The table lists the band gap, work function, mean nearest-neighbour distance and surface energy of 11 films that contain sodium, all calculated with PBEsol in GPAW.

| crystal | crystal structure | film | band gap (eV) | work function (eV) | mean nearest-neighbour distance (Å) | surface energy (J/m²) |
|---|---|---|---|---|---|---|
| NaAs(100) | P2_12_12_1 | 8.9 Å | 0.00 | 3.44 | 2.6867 | 0.531 |
| NaBi(110) | P4/mmm | 14.4 Å | 0.00 | 3.16 | 3.2640 | 0.346 |
| NaScCdHg(110) | P4mm | 9.8 Å | 0.00 | 3.45 | 2.9412 | 0.803 |
| NaPb(110) | P4/mmm | 11.9 Å | 0.00 | 3.18 | 3.2609 | 0.352 |
| NaCrSe2(11-20) | R-3m | 7.4 Å | 0.00 | 4.07 | 2.5466 | 0.735 |
| Na3P(10-10) | P6_3/mmc | 8.5 Å | 0.00 | 3.01 | 2.6946 | 0.753 |
| NaAlGe(100) | P4/nmm | 6.2 Å | 0.00 | 3.71 | 2.7396 | 0.694 |
| Na3In(100) | I4/mmm | 7.3 Å | 0.00 | 2.82 | 3.2592 | 0.319 |
| NaTl(001) | Fd-3m | 11.2 Å | 0.00 | 3.00 | 3.2337 | 0.414 |
| Na3Bi(10-10) | P6_3/mmc | 14.0 Å | 0.00 | 3.16 | 3.0376 | 0.632 |
| NaMoF6(001) | Fm-3m | 8.3 Å | 0.00 | 5.54 | 1.9294 | 0.073 |

The mean nearest-neighbour distance ranges from 1.9294 Å for NaMoF6(001) up to 3.2640 Å for NaBi(110). Crystals with a larger work function tend to have a smaller mean nearest-neighbour distance. Not every pair fits, however. Compared with Na3P(10-10), NaPb(110) has the larger work function, 3.18 eV against 3.01 eV, and still its mean nearest-neighbour distance of 3.2609 Å is larger than the 2.6946 Å of Na3P(10-10). Although the work function of Na3P(10-10) (3.01 eV) is close to that of NaTl(001) (3.00 eV), their mean nearest-neighbour distances differ clearly: 2.6946 Å against 3.2337 Å.